**Point defects in crystals that contain sulfur: outward shift of the neighbours and defect formation energy**

Calculations with PBE+D3(BJ) in VASP provide the outward shift of the neighbours and defect formation energy of the 15 point defects in crystals that contain sulfur shown in the table below.

<table>
<tr><th>crystal</th><th>crystal structure</th><th>defect</th><th>mean outward shift of neighbours (Å)</th><th>defect formation energy (eV)</th></tr>
<tr><td>Zr2SeS3</td><td>P-3m1</td><td>S vacancy (site 2 of 3), cell of 35 atoms</td><td>0.335</td><td>3.5</td></tr>
<tr><td>TiS2</td><td>CdI2 type</td><td>S vacancy, +3% biaxial strain in the (0001) plane, cell of 26 atoms</td><td>0.320</td><td>2.1</td></tr>
<tr><td>Hf4Te3Se3S2</td><td>P3m1</td><td>Se vacancy (site 2 of 3), cell of 35 atoms</td><td>0.264</td><td>3.7</td></tr>
<tr><td>WMo3Se4S4</td><td>P3m1</td><td>Se-on-Mo antisite (next to 6 S), cell of 36 atoms</td><td>0.122</td><td>5.6</td></tr>
<tr><td>NbW3SeS7</td><td>P3m1</td><td>S vacancy (site 4 of 7), cell of 35 atoms</td><td>0.108</td><td>2.9</td></tr>
<tr><td>ZrMoS4</td><td>P-6m2</td><td>S-on-Mo antisite, cell of 24 atoms</td><td>0.080</td><td>4.7</td></tr>
<tr><td>ZrHfS4</td><td>P-3m1</td><td>S vacancy (next to 3 Hf), +1.5% biaxial strain in the (0001) plane, cell of 23 atoms</td><td>0.078</td><td>4.4</td></tr>
<tr><td>PtSeS</td><td>P2_1/m</td><td>Pt vacancy, cell of 23 atoms</td><td>0.053</td><td>2.8</td></tr>
<tr><td>Ta2W2SeS7</td><td>P3m1</td><td>Se-on-S antisite (site 7 of 7), cell of 36 atoms</td><td>0.041</td><td>0.6</td></tr>
<tr><td>NbWMo2S8</td><td>P3m1</td><td>W-on-Mo antisite (site 2 of 2), cell of 36 atoms</td><td>0.000</td><td>0.2</td></tr>
<tr><td>WSeS</td><td>Cm</td><td>W vacancy (next to 1 S and 5 Se), cell of 23 atoms</td><td>-0.026</td><td>4.7</td></tr>
<tr><td>WS2</td><td>P6_3/mmc</td><td>S vacancy, +2% biaxial strain in the (0001) plane, cell of 23 atoms</td><td>-0.040</td><td>2.3</td></tr>
<tr><td>MoSeS</td><td>P-3m1</td><td>Se vacancy, cell of 23 atoms</td><td>-0.040</td><td>2.8</td></tr>
<tr><td>WMoSe3S</td><td>P3m1</td><td>W vacancy, −2% biaxial strain in the (0001) plane, cell of 23 atoms</td><td>-0.041</td><td>5.3</td></tr>
<tr><td>In4TeSe2S</td><td>P3m1</td><td>Se vacancy (site 2 of 2), cell of 31 atoms</td><td>-0.259</td><td>2.3</td></tr>
</table>

Comparing the outward shift of the neighbours with the defect formation energy across the table reveals no consistent pattern.